### Table of electron affinity, ionisation energy and band gap for films that contain germanium

The table lists the electron affinity, ionisation energy and band gap of 11 films that contain germanium. All values were calculated with WC in GPAW. Before these calculations, all structures were relaxed with r2SCAN.

```
crystal          crystal structure             film  electron affinity (eV)  ionisation energy (eV)  band gap (eV)
Si3GeSn2(11-20)               P3m1  6.1 Å, H-capped                    3.27                     4.7          1.393
GeSnTeSe(11-20)                R3m            4.2 Å                    3.88                     4.8          0.887
Al2SiGeO7(010)                  Cm            3.9 Å                    4.44                     5.7          1.252
GeO2(001)                 P4_12_12           18.0 Å                    5.75                     8.0          2.241
GePb3C2(11-20)                P3m1            5.9 Å                    3.63                     4.0          0.407
Si4GeSn(010)                  Imm2  6.0 Å, H-capped                    3.23                     4.2          0.922
SiGe(010)                       Cm  5.9 Å, H-capped                    3.15                     4.6          1.440
Mg2Ge(111)            antifluorite            3.7 Å                    2.97                     3.6          0.663
MgGeO3(001)                   Pnma            7.4 Å                    4.81                     6.7          1.868
SiGeO4(100)                   Cmmm            6.1 Å                    4.87                     8.1          3.268
ZrGeO4(010)                 P2_1/c            9.3 Å                    4.67                     7.6          2.900
```

Crystals with a larger electron affinity mostly have a higher ionisation energy as well. An exception appears with GePb3C2(11-20) and SiGe(010). With 3.63 eV, GePb3C2(11-20) has the larger electron affinity, while SiGe(010) has 3.15 eV. The ionisation energy of GePb3C2(11-20), 4.0 eV, is lower than the 4.6 eV of SiGe(010).

The mean electron affinity is 4.91 eV for the 5 crystals that contain oxygen. For the rest it is 3.35 eV. GeO2(001) has the largest electron affinity of the table, 5.75 eV. Mg2Ge(111) has the smallest, 2.97 eV.